## Calculated volume per atom and density of crystals that contain magnesium

This table covers 9 crystals that contain magnesium. Their volume per atom and density were calculated with PBE using the unnamed plane-wave code. The mean atomic mass is not a calculated result. It follows from the chemical formula.

```
crystal  structure  volume per atom (Å³)  density (g/cm³)  mean atomic mass (u)
MgRe3        Fm-3m                 15.07            16.06                145.73
MgCd5O6      P-3m1                 12.90             7.32                 56.86
MgSnO4      P4/mmm                 11.37             5.04                 34.50
MgAl2O4     spinel                  9.73             3.47                 20.32
MgO        WC type                 10.01             3.34                 20.15
Mg2F3         R-3m                 14.98             2.34                 21.12
MgB2H       P6/mmm                  8.37             2.33                 11.73
Mg7O        P6/mmm                 21.20             1.82                 23.27
Mg2H3         R-3c                 10.46             1.64                 10.33
```

In most cases, a crystal whose mean atomic mass is higher also has a larger volume per atom. MgCd5O6 runs against this tendency: its mean atomic mass of 56.86 u is higher than that of Mg7O (23.27 u), yet its volume per atom, 12.90 Å³, is smaller than the 21.20 Å³ of Mg7O. In this set the volume per atom is largest for Mg7O (21.20 Å³) and smallest for MgB2H (8.37 Å³).